**Calculated mean nearest-neighbour distance, formation energy and density for a set of crystals of space group F-43m**

The mean nearest-neighbour distance, formation energy and density shown below for 13 crystals of space group F-43m were calculated with SevenNet-0, with every run done in SevenNet.

| crystal | mean nearest-neighbour distance (Å) | formation energy (eV/atom) | density (g/cm³) |
|---|---|---|---|
| TiSiO4 | 1.66 | −2.960 | 1.85 |
| K2ZrZnS4 | 2.83 | −0.928 | 1.96 |
| LaScTiSnO6 | 2.14 | −2.850 | 5.74 |
| BaSrZrNbO6 | 2.24 | −3.000 | 5.77 |
| Cd4SiSnO8 | 1.97 | −1.487 | 6.43 |
| KSrHfBiO6 | 2.25 | −2.274 | 6.92 |
| AlCu2Ru | 2.55 | −0.145 | 8.25 |
| AlAgRhRu | 2.69 | −0.070 | 9.35 |
| ZrHfMo4 | 2.84 | −0.258 | 9.87 |
| InCuIr4O8 | 2.09 | −0.571 | 10.28 |
| AgAu2Sn | 2.95 | −0.030 | 13.03 |
| FePd2Pt | 2.68 | −0.075 | 13.06 |
| TaCoW2 | 2.71 | −0.106 | 16.48 |

In this set, a higher formation energy generally comes with a higher density, although the relation is not strict. K2ZrZnS4 goes against the trend when set beside BaSrZrNbO6. Its formation energy is higher, −0.928 eV/atom against −3.000 eV/atom, while its density is lower, 1.96 g/cm³ against 5.77 g/cm³.

At the two ends of the formation energy range stand AgAu2Sn, at the top with −0.030 eV/atom, and BaSrZrNbO6, at the bottom with −3.000 eV/atom. The 6 crystals that contain oxygen have a mean formation energy of −2.190 eV/atom, compared with −0.230 eV/atom for the rest.